Poisson's ratio, elastic constant C44 and elastic constant C12 for a set of crystals that contain indium

For this exercise we took 9 crystals that contain indium and calculated their Poisson's ratio, elastic constant C44 and elastic constant C12 with SevenNet-0, using SevenNet 0.13.0. The results are in the table. Note for beginners: the mean atomic mass was obtained from the chemical formula alone, not from the calculations.

```
crystal             Poisson's ratio  mean atomic mass (u)  C44 (GPa)  C12 (GPa)
Li3In (Cu3Au type)           0.3450                  33.9      17.76       22.3
InBPN (P3m1)                 0.3580                  42.7      22.91       74.2
LaGaIn (P-6m2)               0.4491                 107.8       9.62       62.8
Ba2InAgO4 (P4/mmm)           0.3541                  70.2       8.61       40.6
Ce2InO2 (I4/mmm)             0.2847                  85.4      37.44       54.2
GaIn4AsP4 (R3m)              0.3047                  72.8      20.03       37.7
In2NiAuPd2 (P3m1)            0.4554                 116.4       6.94      125.5
In3SbAsP (P3m1)              0.3441                  95.4      12.39       29.5
In2BAs2P (I-4m2)             0.4108                  70.2       4.83       35.8
```

As a rule, a higher elastic constant C44 went along with a lower Poisson's ratio in this table. The rule was a tendency, and it had exceptions. Not all crystals followed this. Compared with In3SbAsP, InBPN had a higher elastic constant C44, 22.91 GPa against 12.39 GPa, and still a higher Poisson's ratio, 0.3580 against 0.3441. Looking down the Poisson's ratio column, we found the largest value for In2NiAuPd2 (0.4554) and the smallest for Ce2InO2 (0.2847).